## Band gap, mean nearest-neighbour distance, ionisation energy and electron affinity of films that contain tin

The table below lists the band gap, mean nearest-neighbour distance, ionisation energy and electron affinity of 13 films that contain tin, all of which I calculated with LDA in SIESTA 5.4.2.

| crystal | crystal structure | film | band gap (eV) | mean nearest-neighbour distance (Å) | ionisation energy (eV) | electron affinity (eV) |
|---|---|---|---|---|---|---|
| Zr2AuIrSn2(11-20) | R3m | 4.5 Å | 0.19 | 2.616 | 4.16 | 3.97 |
| SnPb2TeSe2(110) | I4/mmm | 9.2 Å | 0.29 | 2.981 | 4.28 | 3.99 |
| GeSnTeSe(11-20) | R3m | 4.2 Å | 0.83 | 2.679 | 4.84 | 4.01 |
| GeSnSe2(110) | Cmc2_1 | 12.5 Å | 0.65 | 2.635 | 4.72 | 4.08 |
| Ge2SnTe3(11-20) | – | 13 Å, Sn at the surface | 0.19 | 2.866 | 4.38 | 4.19 |
| GeSn2C(11-20) | P3m1 | 3.9 Å | 0.25 | 2.199 | 4.56 | 4.31 |
| ZnSnSb2(11-20) | R3m | 4.4 Å | 0.50 | 2.660 | 4.89 | 4.39 |
| Zr2SnO6(010) | – | 8 Å, Sn at the surface | 1.59 | 2.019 | 6.02 | 4.43 |
| Hf2Sn3O10(110) | – | 7 Å, Hf at the surface | 1.62 | 1.979 | 6.19 | 4.57 |
| Cd2SnO4(010) | Pbam | 14.9 Å | 0.64 | 2.113 | 6.14 | 5.50 |
| SnSiO4(010) | Cmmm | 9.7 Å | 1.18 | 1.841 | 7.26 | 6.08 |
| SnO2(001) | Pbcn | 5.3 Å | 0.98 | 2.010 | 7.60 | 6.62 |
| GeSnO4(100) | Cmmm | 9.8 Å | 0.42 | 1.914 | 7.90 | 7.48 |

Among the crystals that contain oxygen, 6 in all, the band gap averages 1.07 eV. The remaining crystals average 0.41 eV. Where one crystal has a larger band gap than another, its ionisation energy is usually higher too. Zr2SnO6(010) has a larger band gap than GeSnO4(100) (1.59 eV against 0.42 eV), yet its ionisation energy is lower: 6.02 eV against 7.90 eV.